# Results for crystals of two elements: density, density of states near the Fermi level and volume per atom

The table lists the density, density of states near the Fermi level and volume per atom of 13 crystals of two elements, calculated with vdW-DF-cx in SIESTA 5.4.2. The mean atomic mass was derived from the formula rather than computed.

| crystal | density (g/cm³) | mean atomic mass (u) | DOS within 0.2 eV of the Fermi level (states/eV per atom) | volume per atom (Å³) |
|---|---|---|---|---|
| VH2 (fluorite) | 4.8 | 17.7 | 0.47 | 6.1 |
| VSi2 (P6_422) | 4.7 | 35.7 | 0.58 | 12.7 |
| NbC (rock salt) | 7.8 | 52.5 | 0.37 | 11.1 |
| CoCu2 (I4/mmm) | 9.2 | 62.0 | 0.84 | 11.2 |
| ScGa3 (Cu3Au type) | 6.2 | 63.5 | 0.41 | 17.1 |
| Ge2Sn (I-4m2) | 5.3 | 88.0 | 0.07 | 27.6 |
| LiIr (WC type) | 12.5 | 99.6 | 0.65 | 13.3 |
| GeSn2 (fluorite) | 6.1 | 103.3 | 0.39 | 28.1 |
| In5Sn (R32) | 7.1 | 115.5 | 0.48 | 26.9 |
| TaGe (P2_13) | 12.6 | 126.8 | 0.33 | 16.7 |
| CuIr (P4/mmm) | 16.2 | 127.9 | 1.53 | 13.1 |
| LuIn3 (Cu3Au type) | 9.2 | 129.9 | 0.42 | 23.5 |
| NbIr (P4/mmm) | 15.1 | 142.6 | 0.80 | 15.7 |

The density ranged from 4.7 g/cm³ for VSi2 to 16.2 g/cm³ for CuIr. A higher mean atomic mass tended to go with a higher density.

GeSn2 and CoCu2 went against this. GeSn2 had the higher mean atomic mass, 103.3 u against 62.0 u, but its density, 6.1 g/cm³, was lower than the 9.2 g/cm³ of CoCu2. With a volume per atom of 28.1 Å³ against 11.2 Å³, GeSn2 ended up less dense than CoCu2 despite its heavier atoms. Another pair that did not follow the tendency was Ge2Sn and NbC. Ge2Sn had the higher mean atomic mass (88.0 u versus 52.5 u), but its density was lower, at 5.3 g/cm³ against 7.8 g/cm³. The volume per atom was 27.6 Å³ for Ge2Sn and 11.1 Å³ for NbC. That difference explained why Ge2Sn was the less dense one even though its atoms were heavier. Although CuIr and LuIn3 were nearly equal in mean atomic mass (127.9 u, 129.9 u), the density was 16.2 g/cm³ for CuIr and 9.2 g/cm³ for LuIn3.